# Computed values of work function and density of states near the Fermi level for films with (0001) faces

Calculated values of work function and density of states near the Fermi level are given below for 11 films with (0001) faces. All were obtained with r2SCAN using GPAW 26.7.0. The crystal structures were relaxed beforehand with PBEsol.

| crystal | crystal structure | film | work function (eV) | DOS within 0.2 eV of the Fermi level (states/eV per atom) |
|---|---|---|---|---|
| Pd(0001) | P6_3/mmc | 15.8 Å | 5.2 | 2.1 |
| Ru(0001) | hcp | 4.3 Å | 5.0 | 1.3 |
| Ta2Co9Mo(0001) | R-3m | 6.1 Å | 5.0 | 1.2 |
| NbSi2(0001) | – | 9 Å, Nb at the surface | 4.0 | 0.7 |
| TaGe2(0001) | P6_222 | 9.0 Å | 4.4 | 0.6 |
| Pb(0001) | hcp | 11.7 Å | 3.8 | 0.5 |
| Ga2Pt2Ge(0001) | – | 10 Å, Ge at the surface | 4.6 | 0.5 |
| Li3Ga2(0001) | R-3m | 9.2 Å | 4.3 | 0.4 |
| CuPd(0001) | – | 8 Å, Pd at the surface | 5.2 | 0.4 |
| Al(0001) | P6_3/mmc | 7.1 Å | 3.9 | 0.3 |
| Te5S2(0001) | – | 14 Å, S at the surface | 5.5 | 0.3 |

No clear relation between the density of states near the Fermi level and the work function is apparent in this table.